The following surface energy, density of states near the Fermi level and mean nearest-neighbour distance of 18 films with (10-10) faces come from calculations I ran in GPAW 26.7.0 with PBE.

```
crystal          crystal structure    film  surface energy (J/m²)  DOS within 0.2 eV of the Fermi level (states/eV per atom)  mean nearest-neighbour distance (Å)
TiTa2C3(10-10)               P-3m1   8.2 Å                    3.7                                                       0.38                               2.0677
HfTa2C3(10-10)               P-3m1   8.3 Å                    3.7                                                       0.35                               2.0960
Ta2C(10-10)              CdI2 type  13.5 Å                    3.6                                                       0.66                               2.1684
Nb2C(10-10)              CdI2 type   8.1 Å                    3.1                                                       0.88                               2.1484
SiC(10-10)               NiAs type  12.5 Å                    3.0                                                       0.37                               2.0119
AlCo2Si2(10-10)              P-3m1  10.2 Å                    2.2                                                       0.51                               2.2862
MoC(10-10)               NiAs type   7.6 Å                    2.2                                                       0.42                               2.1344
NbC(10-10)                P6_3/mmc  12.8 Å                    2.0                                                       0.49                               2.1169
NiCu(10-10)                   R-3m   5.1 Å                    1.9                                                       1.10                               2.4478
TaSiC2(10-10)               P6_3mc  11.1 Å                    1.5                                                       0.29                               1.9311
Pt2Ge(10-10)                 P-62m  11.8 Å                    1.2                                                       0.32                               2.5008
AlCu(10-10)                   R-3m   4.0 Å                    1.1                                                       0.47                               2.5085
BaCu(10-10)               P6_3/mmc  11.7 Å                    0.6                                                       0.79                               2.8737
Cu3AuSn4(10-10)              P-3m1   3.7 Å                    0.6                                                       0.52                               2.6124
CrTe(10-10)              NiAs type   3.6 Å                    0.4                                                       0.35                               2.8047
Al2In(10-10)             CdI2 type  10.6 Å                    0.4                                                       0.43                               2.8542
K(10-10)                  P6_3/mmc   8.2 Å                    0.1                                                       0.92                               4.6141
TlSe(10-10)               P6_3/mmc  13.5 Å                    0.1                                                       0.40                               2.9020
```

The mean nearest-neighbour distance is largest for K(10-10) and smallest for TaSiC2(10-10). Crystals with a larger mean nearest-neighbour distance mostly have a lower surface energy. Ta2C(10-10) goes against this. Its mean nearest-neighbour distance is larger than that of TaSiC2(10-10) (2.1684 Å against 1.9311 Å), yet its surface energy is higher (3.6 J/m² against 1.5 J/m²). HfTa2C3(10-10) and MoC(10-10) have nearly the same mean nearest-neighbour distance (2.0960 Å and 2.1344 Å) but clearly different surface energy (3.7 J/m² and 2.2 J/m²).